# Calculated mean nearest-neighbour distance, maximum zone-centre phonon frequency without LO shift and minimum optical phonon frequency for crystals of space group C2/m

The table below lists 13 crystals of space group C2/m with their mean nearest-neighbour distance, maximum zone-centre phonon frequency without LO shift and minimum optical phonon frequency, all of them calculated with PET-OMat-S in UPET.

| crystal | mean nearest-neighbour distance (Å) | max. phonon at Γ, no LO shift (cm⁻¹) | min. optical phonon at Γ (cm⁻¹) |
|---|---|---|---|
| GePbI4 | 3.1635 | 89.8 | −85 |
| Rh5Ru | 2.6799 | 233.9 | 125 |
| Zr2Si3Sb | 2.6114 | 377.6 | 88 |
| Zn6Se5S | 2.6095 | 198.8 | −80 |
| Ni2Cu5 | 2.5057 | 266.4 | 114 |
| Fe2Co2Ni | 2.4683 | 281.0 | 107 |
| CaHfMn4Si4 | 2.4509 | 443.1 | 93 |
| SiGe2 | 2.4075 | 449.9 | 89 |
| Sc3In2N5 | 2.2587 | 557.9 | 110 |
| ZrTa4C5 | 2.2370 | 640.1 | 96 |
| HfNbV2O8 | 2.0141 | 715.9 | −934 |
| ZrSiGe4N8 | 1.9370 | 815.2 | 69 |
| GaSbO4 | 1.9295 | 869.0 | 102 |

If you run down the column, Rh5Ru has the highest minimum optical phonon frequency at 125 cm⁻¹, and HfNbV2O8 has the lowest at −934 cm⁻¹. Knowing the minimum optical phonon frequency of a crystal here doesn't tell you much about its maximum zone-centre phonon frequency without LO shift, since the two aren't related in any obvious way. If you see a minus sign in front of a phonon frequency here, read it as an imaginary frequency. That means the structure, as it stands, is not stable.